We calculated the mean nearest-neighbour distance and formation energy of 20 crystals that contain chlorine with PET-OMat-S, using UPET. The results are collected in the table.

| crystal | mean nearest-neighbour distance (Å) | formation energy (eV/atom) |
|---|---|---|
| Li4NCl (R-3m) | 2.084 | -0.95 |
| Cu2SiP2Cl2 (Fmm2) | 2.153 | -0.31 |
| V4HCl (P-1) | 2.218 | 0.03 |
| ZnSiCl6 (R-3) | 2.279 | -1.10 |
| CuAuCl2 (P3m1) | 2.299 | -0.27 |
| Cd2P3Cl (C2/c) | 2.413 | -0.41 |
| Na3VAs2Cl2 (Fmm2) | 2.469 | -0.77 |
| InAgAsCl (I2_12_12_1) | 2.587 | -0.35 |
| Ag3AuCl4 (P-43m) | 2.611 | -0.44 |
| AgCl (zinc blende) | 2.620 | -0.59 |
| Ga2PCl (R-3m) | 2.656 | -0.36 |
| Cs2CrAgCl6 (P-3m1) | 2.677 | -1.57 |
| Cd2SbCl (P3m1) | 2.801 | -0.39 |
| CaSnPbCl6 (P312) | 2.819 | -1.69 |
| K5NaMnCl8 (Immm) | 2.841 | -1.92 |
| Cs3KLi2La2Cl12 (P-4m2) | 2.869 | -2.31 |
| CsSnIBrCl (Pmm2) | 3.113 | -1.34 |
| RbBa2PCl2 (P-6m2) | 3.271 | -1.77 |
| K2BrCl (P4/mmm) | 3.280 | -1.98 |
| Tl3BrCl2 (P-6m2) | 3.286 | -1.09 |

The mean nearest-neighbour distance and the formation energy mostly moved in opposite directions: where the mean nearest-neighbour distance was larger, the formation energy was usually lower. Comparing InAgAsCl with Li4NCl gave an exception. InAgAsCl had a larger mean nearest-neighbour distance, 2.587 Å against 2.084 Å, and still a formation energy that was higher, -0.35 eV/atom against -0.95 eV/atom.